Defect formation energy and outward shift of the neighbours of selenium vacancies in crystals that contain sulfur from calculation

The table lists 7 selenium vacancies in crystals that contain sulfur with their defect formation energy and outward shift of the neighbours, calculated with PBE+D3(BJ) in VASP.

| crystal | crystal structure | defect | defect formation energy (eV) | mean outward shift of neighbours (Å) |
|---|---|---|---|---|
| Ti2SeS3 | P3m1 | Se vacancy, cell of 23 atoms | 1.2 | 0.245 |
| GeSnSe3S | Pm | Se vacancy (site 2 of 6), cell of 23 atoms | 1.3 | 0.009 |
| TiMoSeS3 | P3m1 | Se vacancy, cell of 23 atoms | 1.3 | 0.218 |
| SnSeS | P6_3mc | Se vacancy, +1.6% biaxial strain in the (0001) plane, cell of 23 atoms | 1.4 | 0.016 |
| TaWSe3S | P3m1 | Se vacancy (site 1 of 3), cell of 23 atoms | 2.7 | -0.105 |
| WSeS | P-3m1 | Se vacancy (site 2 of 2), cell of 35 atoms | 2.8 | -0.081 |
| W2Se3S | P3m1 | Se vacancy (site 3 of 3), cell of 23 atoms | 3.0 | -0.080 |

The Se vacancy in Ti2SeS3 has the largest outward shift of the neighbours in the table, 0.245 Å, and the Se vacancy in TaWSe3S the smallest, -0.105 Å. Comparing any two crystals, the one with the higher defect formation energy usually has the smaller outward shift of the neighbours.

For the Se vacancy in W2Se3S and the Se vacancy in TaWSe3S, the defect formation energy is 3.0 eV and 2.7 eV, and the outward shift of the neighbours is -0.080 Å and -0.105 Å. Here the crystal with the higher defect formation energy has the larger outward shift of the neighbours, against the tendency. The 3 crystals that contain tungsten have a mean outward shift of the neighbours of -0.089 Å, the others one of 0.122 Å. The defects considered are neutral. Atoms removed or added are exchanged with the pure elements.